The values of band gaps below were calculated, not measured. They cover 14 crystals of three elements and were obtained with HSE06@PBE in GPAW 26.7.0. Before these calculations, the structures had been relaxed with r2SCAN. No calculation was needed for the mean atomic mass. The formula gives it.

| crystal | band gap (eV) | mean atomic mass (u) |
|---|---|---|
| MgZn2Se3 (P3m1) | 2.533 | 65.3 |
| Ga2HgS4 (I-42m) | 2.380 | 66.9 |
| K2SnCl6 (Fm-3m) | 3.780 | 45.5 |
| Ge2SnTe3 (Immm) | 0.347 | 107.8 |
| CdZnS2 (P6_3mc) | 2.345 | 60.5 |
| CsAsI4 (Cmmm) | 1.798 | 119.2 |
| YAl3O6 (C2/m) | 6.327 | 26.6 |
| CsAu3Te2 (P-3m1) | 2.664 | 163.2 |
| HgZnTe2 (Cm) | 0.906 | 130.3 |
| Al2B3Sb5 (C2) | 1.195 | 69.5 |
| Ga3AlAs4 (Amm2) | 1.484 | 67.0 |
| GeSnO4 (C2) | 4.356 | 42.6 |
| Si3Ge3N8 (P-6) | 4.791 | 29.6 |
| SiGeO4 (P2/c) | 5.325 | 27.5 |

The largest band gap belongs to YAl3O6. The smallest belongs to Ge2SnTe3. Where the band gap is larger, the mean atomic mass is usually lower.

The tendency does not hold for CsAu3Te2 and Ga3AlAs4. CsAu3Te2 has a larger band gap (2.664 eV vs. 1.484 eV). Its mean atomic mass is nonetheless higher (163.2 u vs. 67.0 u). Averaged over the 3 crystals that contain oxygen, the band gap is 5.336 eV. The remaining crystals give 2.202 eV.